## Calculated formation energy, shear modulus, bulk modulus and Poisson's ratio for crystals that contain hafnium

For 10 crystals that contain hafnium, the formation energy, shear modulus, bulk modulus and Poisson's ratio were calculated at the PBE+D3(BJ) level in VASP 6.6.1. The results are tabulated below.

```
crystal      structure  formation energy (eV/atom)  shear modulus (GPa)  bulk modulus (GPa)  Poisson's ratio
HfTe2        CdI2 type                      -0.816                25.67                  33             0.19
Hf2TeSe3         P-3m1                      -1.201                24.67                  33             0.20
ZrHf3P4I4         P3m1                      -0.918                24.44                  33             0.20
ZrHf2TeSeS4         Cm                      -1.471                24.37                  33             0.21
ZrHf2Se5S           Cm                      -1.396                26.90                  36             0.20
ZrHf3Se8         P-3m1                      -1.337                27.19                  37             0.20
Hf4SeS7           P3m1                      -1.650                28.14                  39             0.21
ZrHf2TiS8         P2/m                      -1.599                29.57                  41             0.21
HfTiN2Cl2       P2_1/m                      -1.776                33.61                  45             0.20
HfTiN2Cl2         Pmm2                      -1.762                34.32                  46             0.20
```

- The upper end of the formation energy range was -0.816 eV/atom, for HfTe2. The lower end was -1.776 eV/atom, for HfTiN2Cl2 (P2_1/m).
- In most cases, the crystals with the higher formation energy showed the lower bulk modulus.
- ZrHf3Se8 and ZrHf2TeSeS4 went against this trend. ZrHf3Se8 had the higher formation energy of the two (-1.337 eV/atom against -1.471 eV/atom), yet its bulk modulus was higher: 37 GPa against 33 GPa.